**Mean nearest-neighbour distance, formation energy and density of crystals that contain germanium: calculated values**

I calculated the mean nearest-neighbour distance, formation energy and density of 11 crystals that contain germanium with SevenNet-0+D3(BJ), using SevenNet 0.13.0, and the values are collected below.

| crystal | mean nearest-neighbour distance (Å) | formation energy (eV/atom) | density (g/cm³) |
|---|---|---|---|
| TiGeO4 (Pmn2_1) | 1.92 | -2.4237 | 5.08 |
| Cs2GePbO4 (C2) | 2.18 | -1.5712 | 5.28 |
| Ge2N2O (Cmc2_1) | 1.80 | -0.6511 | 4.54 |
| Li4Si3GeO10 (P1) | 1.70 | -2.5154 | 2.72 |
| Ti2SiGeO8 (Imm2) | 1.84 | -2.6180 | 4.68 |
| ZrGePb2O6 (Amm2) | 2.02 | -1.9961 | 8.01 |
| SiGeCO6 (P2) | 1.50 | -1.7588 | 3.11 |
| Y4HfGe3O14 (R-3m) | 2.00 | -2.9630 | 6.28 |
| GeO2 (P6_222) | 1.74 | -1.6230 | 3.50 |
| GeSnO4 (Pmmm) | 1.96 | -1.7112 | 6.39 |
| SiGeO4 (Pmn2_1) | 1.82 | -2.2366 | 5.23 |

- Crystals with a higher density mostly have a larger mean nearest-neighbour distance as well.
- One exception is GeSnO4: its density is higher than that of Cs2GePbO4 (6.39 g/cm³ against 5.28 g/cm³), yet its mean nearest-neighbour distance is smaller (1.96 Å against 2.18 Å).
- Of all entries, Cs2GePbO4 shows the largest mean nearest-neighbour distance, at 2.18 Å, while the smallest mean nearest-neighbour distance belongs to SiGeCO6, at 1.50 Å.